The Grüneisen parameter and band gap of crystals that contain hydrogen

Calculations with PBEsol, performed in VASP, provide the Grüneisen parameter and band gap of 11 crystals that contain hydrogen, which are shown in the table.

| crystal | structure | Grüneisen parameter at 300 K | band gap (eV) |
|---|---|---|---|
| NiH | rock salt | 2.20 | 0.00 |
| SrHBr | P4/nmm | 1.61 | 3.45 |
| Na2HF | P4/mmm | 1.46 | 3.43 |
| GaHO2 | Pmn2_1 | 1.31 | 3.40 |
| Hf3TiH8 | I4/mmm | 1.31 | 0.00 |
| SrAlGeH | P3m1 | 1.19 | 0.50 |
| KMgH3 | cubic perovskite | 1.09 | 2.37 |
| CaH2 | fluorite | 1.07 | 0.00 |
| Sr2HN | R-3m | 1.04 | 1.74 |
| LuTiH4 | P4/mmm | 1.03 | 0.00 |
| Mg2H3F | Imma | 0.57 | 4.10 |

For the crystals listed, the band gap and the Grüneisen parameter appear to vary independently of each other.